**Table of maximum atomic spin moment and Fermi velocity: crystals of two elements**

The maximum atomic spin moment and Fermi velocity below were calculated for 7 crystals of two elements with revPBE, using Elk. Structural relaxation used a different method, PBEsol.

```
crystal           max. spin moment of an atom (μB)  mean Fermi velocity (×10⁵ m/s)
CoRh (WC type)                                0.00                             2.4
CoSi (CsCl type)                              0.54                             2.6
NiPt (P4/mmm)                                 0.68                             3.3
MnNi (CsCl type)                              3.42                             3.5
CoAg (R-3m)                                   1.81                             3.6
CoRh (R-3m)                                   1.85                             3.6
FeNi (P4/mmm)                                 2.59                             4.7
```

Of all entries, FeNi has the highest Fermi velocity (4.7 ×10⁵ m/s) and CoRh (WC type) the lowest (2.4 ×10⁵ m/s). A higher Fermi velocity tends to go with a larger maximum atomic spin moment. CoAg and MnNi break the pattern. The Fermi velocity of CoAg is higher (3.6 ×10⁵ m/s against 3.5 ×10⁵ m/s), but its maximum atomic spin moment is smaller (1.81 μB against 3.42 μB). The 3 entries that contain nickel average 3.8 ×10⁵ m/s in Fermi velocity, against 3.0 ×10⁵ m/s for all other entries.